Computed bulk moduli for selected crystals of two elements

We calculated the bulk moduli for 8 crystals of two elements with rVV10 in the unnamed code. The results are given in the table. Only the mean atomic mass was independent of the calculations, being fixed by the formula of each crystal.

```
crystal     structure  mean atomic mass (u)  bulk modulus (GPa)
Li2O     antifluorite                    10                  82
AuAl2        fluorite                    84                  97
PdIn        CsCl type                   111                 103
AuZn        CsCl type                   131                 111
PtAl2        fluorite                    83                 122
CoSi2        fluorite                    38                 170
MoPt2            Immm                   162                 255
VN          rock salt                    32                 300
```

Of all entries, VN had the highest bulk modulus (300 GPa) and Li2O the lowest bulk modulus (82 GPa). Comparing the columns for mean atomic mass and bulk modulus revealed no clear tendency in either direction.